# Results for point defects in crystals that contain tin: maximum shift of a host atom, maximum gap near the Fermi level and defect formation energy

LDA calculations in SIESTA give the maximum shift of a host atom, maximum gap near the Fermi level and defect formation energy shown below for 8 point defects in crystals that contain tin.

```
crystal  crystal structure                                               defect  max. shift of a host atom (Å)  max. gap near the Fermi level (eV)  defect formation energy (eV)
Si7Sn                P-43m                  Si-on-Sn antisite, cell of 32 atoms                           0.17                               0.235                          0.02
SnS2             CdI2 type                   S-on-Sn antisite, cell of 27 atoms                           0.11                               0.789                          0.60
SnO2              P4_2/mnm                          O vacancy, cell of 23 atoms                           0.09                               0.977                          4.38
Na4SnO3                 Cc            O vacancy (site 2 of 3), cell of 31 atoms                           0.20                               1.235                          4.74
SiSn3O8               Cmmm                     H interstitial, cell of 25 atoms                           0.38                               1.273                          0.24
K2SnO3                Pnma           O vacancy (next to 1 Sn), cell of 23 atoms                           0.24                               1.794                          3.03
HfSnO4                Cmmm                  Sn-on-Hf antisite, cell of 24 atoms                           0.02                               2.009                          6.33
Si3SnO8               Cmmm  O vacancy (next to 2 Si and 1 Sn), cell of 23 atoms                           0.57                               2.800                          5.20
```

Crystals whose defect formation energy is higher tend to have a larger maximum gap near the Fermi level as well. Compared with the H interstitial in SiSn3O8, the O vacancy in SnO2 has a higher defect formation energy (4.38 eV, 0.24 eV) and still a smaller maximum gap near the Fermi level (0.977 eV, 1.273 eV). The highest defect formation energy belongs to the Sn-on-Hf antisite in HfSnO4 (6.33 eV), the lowest to the Si-on-Sn antisite in Si7Sn (0.02 eV).

All defects are neutral. Their energies refer to atoms exchanged with the pure elements.